Maximum atomic spin moment and maximum gap near the Fermi level across point defects in crystals that contain oxygen

Here we have 10 point defects in crystals that contain oxygen, and for each one the table lists the maximum atomic spin moment and maximum gap near the Fermi level, all calculated with r2SCAN in GPAW. Before any of these calculations, the crystal structures had been relaxed with PBEsol, which is another method.

```
crystal    crystal structure                                        defect  max. spin moment of an atom (μB)  max. gap near the Fermi level (eV)
HfTiNi2O6                 R3                    Au-doped, cell of 40 atoms                              1.69                                0.86
NiO                     R-3m                    Rh-doped, cell of 28 atoms                              1.59                                1.12
Sr2NiTeO6               I4/m                    Lu-doped, cell of 30 atoms                              1.57                                1.27
K3TaNb2O9               Amm2                  Nb vacancy, cell of 29 atoms                              0.68                                2.09
ZrO2                  rutile  25% F, +1% biaxial strain in the (001) plane                              0.45                                4.12
CO2                     Ima2                                       12.5% P                              0.36                                1.90
Ba2TiPbO6              Fm-3m                                       16.7% N                              0.32                                0.48
W3MoO12                   P4                                       8.33% N                              0.27                                0.32
Si2N2O                Cmc2_1             Cu interstitial, cell of 31 atoms                              0.23                                1.87
YAgO2               P6_3/mmc                    Cl-doped, cell of 32 atoms                              0.12                                2.08
```

Here the maximum atomic spin moment doesn't say much about the maximum gap near the Fermi level, and the two don't line up in any clear way. If we look down the maximum gap near the Fermi level column, ZrO2 with 25% F has the largest maximum gap near the Fermi level, 4.12 eV, while W3MoO12 with 8.33% N has the smallest maximum gap near the Fermi level, 0.32 eV.